I ran r2SCAN calculations in the unnamed code for 18 point defects in crystals that contain titanium and collected their change in volume per atom, substitution energy and distance to the site's neighbours in the table below.

```
crystal	crystal structure	defect	change in volume (%)	substitution energy (eV)	mean distance to neighbours (Å)
Mg2TiGeO6	R3	Ga-doped, cell of 40 atoms	0.69	1.90	1.995
SrTiO3	I4/mcm	Li-doped, cell of 40 atoms	1.04	10.67	2.049
Ti3Al2Mo3C4	P3m1	W-doped, cell of 48 atoms	-0.01	0.22	2.103
Ti3VAl2C2	P3m1	Ta-doped, cell of 32 atoms	0.25	0.32	2.136
ZrHfTi2N4	C2/m	V-doped, cell of 32 atoms	-0.43	1.60	2.182
Ti3SiC2	P6_3/mmc	P-doped, cell of 48 atoms	1.90	1.42	2.285
ZrHfTiN3	Imm2	O-doped, cell of 30 atoms	0.23	-1.59	2.336
Ti5Ge3N	P6_3/mcm	S-doped, cell of 36 atoms	2.59	1.06	2.382
BaTiS4	C2/c	Nb-doped, cell of 48 atoms	0.32	1.39	2.492
TiMoSi	Ima2	Ge-doped, cell of 24 atoms	0.66	0.73	2.581
Ti3Se4	P6_3/m	Zr-doped, cell of 28 atoms	1.63	-0.31	2.671
TiNbAl2Ru4	R-3m	Hf-doped, cell of 32 atoms	0.50	-0.03	2.682
HfTiSi4	Amm2	Ta-doped, cell of 54 atoms	-0.59	0.86	2.748
TiAl	P4/mmm	Si-doped, cell of 32 atoms	-0.82	-0.34	2.792
Ti2TaVSi4	Pmm2	Nb-doped, cell of 32 atoms	1.34	-0.20	2.814
Ti4Si3Ge	Fmmm	Zr-doped, cell of 32 atoms	1.62	0.13	2.847
Ti3Al8W	Amm2	Zr-doped, cell of 36 atoms	1.25	-0.07	2.862
Ti2Sn	P6_3/mmc	Hf-doped, cell of 36 atoms	0.70	0.03	3.057
```

Of all entries, S-doped Ti5Ge3N shows the largest change in volume per atom (2.59 %), while Si-doped TiAl shows the smallest change in volume per atom (-0.82 %). There is no consistent pattern linking change in volume per atom to distance to the site's neighbours among these entries. Averaged over the 3 crystals that contain hafnium, the change in volume per atom is -0.26 %, against 0.91 % for the rest. All defects here are neutral. Their energies refer to atoms exchanged with the pure elements.